Crystals that contain gallium: Young's modulus, effective electron mass and effective hole mass

Calculations with r2SCAN+D3(BJ) in GPAW provide the Young's modulus, effective electron mass and effective hole mass of the 11 crystals that contain gallium gathered in the table below.

```
crystal	Young's modulus (GPa)	electron mass (mₑ)	hole mass (mₑ)
GaBP2 (P-4m2)	215.16	0.26	0.244
AlGa2As3 (I-4m2)	116.93	0.09	0.177
AlGaInP3 (P3m1)	116.48	0.16	0.276
AlGaSbP (Pmm2)	105.57	0.17	0.201
AlGa2Sb3 (I-4m2)	86.43	0.07	0.146
Ga4Se3S (Cm)	49.50	0.23	0.355
GaInS2 (P-6m2)	49.34	0.20	0.465
Ga4Te2SeS (Cm)	41.18	0.23	0.357
GaIn3Se4 (P3m1)	40.47	0.12	0.235
AlGaIn2Te4 (P3m1)	36.63	0.29	0.283
GaIn3Te4 (P3m1)	34.98	0.11	0.193
```

In this table the effective hole mass does not follow the Young's modulus in any evident manner. Averaged over the 3 crystals that contain phosphorus, the Young's modulus comes to 145.74 GPa, compared with 56.93 GPa for the remainder.